# Calculated values of effective electron mass and band gap for crystals that contain titanium

For 11 crystals that contain titanium, the following table gives the effective electron mass and band gap. These values come from calculations with PBEsol+U, carried out in the unnamed code.

\begin{tabular}{lrr}
\hline
crystal & electron mass (mₑ) & band gap (eV) \\
\hline
MgTiGeSnO6 (R3) & 0.68 & 1.20 \\
MgTi2GeO6 (R3) & 2.30 & 1.78 \\
Ba2TiSnO6 (P4/mmm) & 0.31 & 2.11 \\
BaCaTi2O6 (Fm-3m) & 0.68 & 2.31 \\
ZrTiPb2O6 (Pmm2) & 0.31 & 2.33 \\
TiSnPb2O6 (Fm-3m) & 0.28 & 2.57 \\
ZrTi3O8 (C222) & 0.73 & 2.58 \\
BaSrHfTiO6 (Pmmm) & 0.65 & 2.64 \\
BaSrZrTiO6 (F-43m) & 0.62 & 2.64 \\
NaLuTi2O6 (Amm2) & 1.41 & 2.68 \\
TiSiO4 (F-43m) & 3.35 & 4.23 \\
\hline
\end{tabular}

The band gap ranges from 1.20 eV for MgTiGeSnO6 up to 4.23 eV for TiSiO4, so these two crystals mark the smallest and the largest band gap in the table. For this set of crystals, the effective electron mass and the band gap vary largely independently of one another. Grouping the table in two, the 3 crystals that contain tin reach a mean band gap of 1.96 eV, and the other crystals one of 2.65 eV.